## Crystals of space group P-4m2: band gap and volume per atom

For 15 crystals of space group P-4m2, the table gives the band gap and volume per atom as calculated with optB88-vdW in CP2K. We take the mean atomic mass from the formula, not from the calculations.

| crystal | mean atomic mass (u) | band gap (eV) | volume per atom (Å³) |
|---|---|---|---|
| TaAlO4 | 45.3 | 3.08 | 9.9 |
| Al6BiSb5 | 81.6 | 0.99 | 30.8 |
| AlBAs2 | 46.9 | 0.71 | 18.7 |
| InBN2 | 38.4 | 0.68 | 10.3 |
| GaBAs2 | 57.6 | 0.54 | 18.8 |
| Si3Ge | 39.2 | 0.51 | 21.2 |
| Si3Sn | 50.7 | 0.49 | 24.0 |
| ZnSnP2 | 61.5 | 0.37 | 23.6 |
| Cd2TeSe | 107.8 | 0.28 | 33.1 |
| In2AsN | 79.6 | 0.00 | 22.4 |
| Si2GeC | 35.2 | 0.00 | 15.5 |
| TaSiC2 | 58.3 | 0.00 | 12.5 |
| GaInAs2 | 83.6 | 0.00 | 27.0 |
| ZnSnAs2 | 83.5 | 0.00 | 26.8 |
| ZnSnSb2 | 106.9 | 0.00 | 33.4 |

- Most crystals that have a larger volume per atom also show a higher mean atomic mass.
- One departure is seen for Si3Ge, whose volume per atom of 21.2 Å³ is larger than the 12.5 Å³ of TaSiC2, while its mean atomic mass of 39.2 u is lower than the 58.3 u of TaSiC2.
- The 3 crystals that contain zinc have a mean volume per atom of 27.9 Å³, the others one of 20.4 Å³.